## Crystals of space group Cm that contain oxygen and their calculated band gap, density, mean nearest-neighbour distance and lattice parameter c

The table below contains 7 crystals of space group Cm that contain oxygen, together with their band gap, density, mean nearest-neighbour distance and lattice parameter c as calculated in SIESTA 5.4.2 with LDA+U.

| crystal | band gap (eV) | density (g/cm³) | mean nearest-neighbour distance (Å) | c (Å) |
|---|---|---|---|---|
| MgNbVO6 | 2.63 | 4.31 | 1.8157 | 6.5797 |
| MgTaVO6 | 2.57 | 5.75 | 1.8160 | 6.5710 |
| MgVSbO6 | 2.04 | 4.72 | 1.8511 | 6.5310 |
| Ta3SbN4O4 | 1.98 | 8.13 | 1.9358 | 6.6996 |
| Ta3NbN4O4 | 1.94 | 7.97 | 1.9327 | 6.6520 |
| Ta3VN4O4 | 1.39 | 7.85 | 1.8818 | 6.5128 |
| Ta3BiN4O4 | 0.84 | 8.67 | 1.9566 | 6.8450 |

Of all crystals listed, Ta3BiN4O4 has the largest lattice parameter c (6.8450 Å), while Ta3VN4O4 has the smallest (6.5128 Å). As a general tendency, the density is higher where the lattice parameter c is larger. An exception is found in MgNbVO6 and Ta3VN4O4: although the lattice parameter c of MgNbVO6 is larger (6.5797 Å against 6.5128 Å), its density is lower than that of Ta3VN4O4 (4.31 g/cm³ against 7.85 g/cm³). Whether all of these crystals can actually be made is not settled by calculations of this kind, and some exist only on paper.